Listed here are 9 crystals of space group P-6m2 that contain silicon with their shear modulus and elastic constant C33. The values come from calculations with MACE-MPA-0, run in MACE.

| crystal | shear modulus (GPa) | C33 (GPa) |
|---|---|---|
| SiSn | 22.03 | 122.6 |
| HfTa6SiC4 | 82.95 | 381.1 |
| Co2Ni2SiGe | 60.57 | 349.9 |
| TiTa6SiC4 | 102.25 | 371.9 |
| ZrCo6Si3Ge3 | 100.13 | 477.9 |
| ZrTa6SiC4 | 75.30 | 352.9 |
| Sc2ZnSiO6 | 33.32 | 88.2 |
| Ni2Ir2SiGe | 65.64 | 413.1 |
| TiWSi2 | 38.23 | 251.6 |

In most cases, a crystal whose elastic constant C33 is higher also has a higher shear modulus. Compared with TiTa6SiC4, Ni2Ir2SiGe has a higher elastic constant C33, 413.1 GPa against 371.9 GPa. Even so, its shear modulus of 65.64 GPa is lower than that of TiTa6SiC4, 102.25 GPa.

Such calculations leave open whether every crystal here can be made. Several are known only on paper.